Basal-plane Drude plasma energy and elastic constant C12 of crystals that contain aluminium

Listed below are 12 crystals that contain aluminium together with their basal-plane Drude plasma energy and elastic constant C12. The values come from r2SCAN calculations performed in the unnamed code.

| crystal | structure | basal-plane Drude plasma energy (eV) | C12 (GPa) |
|---|---|---|---|
| NbAlC2 | P3m1 | 2.01 | 190.0 |
| NbAlC2 | P-6m2 | 2.14 | 93.6 |
| TiAlMo2 | P4/mmm | 3.21 | 136.7 |
| BaAlGa | P-6m2 | 3.30 | 28.2 |
| TiAlW2 | P4/mmm | 3.68 | 168.7 |
| BaAlGe | P-6m2 | 3.81 | 27.5 |
| TiAl2Ag | P4/mmm | 4.16 | 80.1 |
| TiAl2Ag | P-6m2 | 4.45 | 74.2 |
| TiAl2Rh | P-6m2 | 5.22 | 78.2 |
| AlCu2Pt | I-4m2 | 6.32 | 150.1 |
| AlCu2Ag | P-3m1 | 7.21 | 104.6 |
| AlCuAu2 | I-4m2 | 7.23 | 170.9 |

In this set of crystals, the elastic constant C12 shows no clear dependence on the basal-plane Drude plasma energy. The highest elastic constant C12 in the table belongs to NbAlC2 (P3m1) (190.0 GPa), and the lowest to BaAlGe (27.5 GPa).